We tabulate the minimum direct gap and energy above the bulk for 20 sheets that contain bromine. Every entry was calculated. The method is r2SCAN+D3(BJ), and the program is VASP.

```
crystal	form	minimum direct gap (eV)	energy above the bulk (J/m²)
WAsBr	single layer	1.02	0.623
TiPBr	2 layers	1.04	0.415
MoTe4Br	single layer	1.33	0.332
BiBrO	2 layers	3.04	0.329
Zn2PBr	2 layers	0.37	0.313
AuBr	3 layers	1.97	0.282
NbSeSBr2	2 layers	1.36	0.277
Ti4BrN4Cl3	2 layers	0.73	0.276
Nb2SeS3Br4	2 layers	1.57	0.270
Ag2IBr	3 layers	1.33	0.259
NbS2Br2	single layer	1.93	0.253
IrBr3	2 layers	1.94	0.251
La2GeBr2	3 layers	0.69	0.207
CdBr2	2 layers	3.72	0.202
CdGeBr6	2 layers	1.86	0.201
Cd3Br4Cl2	2 layers	3.92	0.196
InBr3	single layer	3.62	0.176
BiBr3	2 layers	3.27	0.173
SbBr3	2 layers	3.14	0.159
ZrPbBr6	single layer	3.06	0.153
```

WAsBr has the highest energy above the bulk in the table, at 0.623 J/m². ZrPbBr6 has the lowest, at 0.153 J/m². The energy above the bulk mostly falls as the minimum direct gap grows. A few crystals may break this pattern. BiBrO and La2GeBr2 go against this tendency. BiBrO has the larger minimum direct gap, 3.04 eV against 0.69 eV. Yet its energy above the bulk is higher, 0.329 J/m² against 0.207 J/m².